Calculated maximum zone-centre phonon frequency without LO shift, mean nearest-neighbour distance and density are given below for 12 crystals of two elements. All values were obtained with MACE-MPA-0 using MACE 0.3.16.

| crystal | max. phonon at Γ, no LO shift (cm⁻¹) | mean nearest-neighbour distance (Å) | density (g/cm³) |
|---|---|---|---|
| AlIr3 (Cu3Au type) | 206 | 2.73 | 17.3 |
| In3Ir2 (P-3m1) | 168 | 2.74 | 12.1 |
| Ni5Pt (C2/m) | 261 | 2.53 | 11.4 |
| FePd3 (Pmmn) | 210 | 2.72 | 10.5 |
| VPd3 (Cu3Au type) | 213 | 2.77 | 10.3 |
| TlCd3 (R-3m) | 111 | 3.16 | 8.8 |
| NbC (P6_3/mmc) | 506 | 2.13 | 6.6 |
| ZrV2 (cubic Laves) | 144 | 2.75 | 6.4 |
| InC (P6_3/mmc) | 300 | 2.26 | 6.3 |
| VN (WC type) | 353 | 2.07 | 6.2 |
| Na3As (P6_3/mmc) | 206 | 2.97 | 2.4 |
| KCl (rock salt) | 125 | 3.20 | 1.9 |

Crystals with a larger mean nearest-neighbour distance generally have a lower maximum zone-centre phonon frequency without LO shift, though not without exception. The tendency does not hold for VPd3 and AlIr3. Although VPd3 has a larger mean nearest-neighbour distance (2.77 Å, against 2.73 Å for AlIr3), its maximum zone-centre phonon frequency without LO shift of 213 cm⁻¹ is higher than the 206 cm⁻¹ of AlIr3. NbC has the highest maximum zone-centre phonon frequency without LO shift in the table, at 506 cm⁻¹, while TlCd3 has the lowest, at 111 cm⁻¹.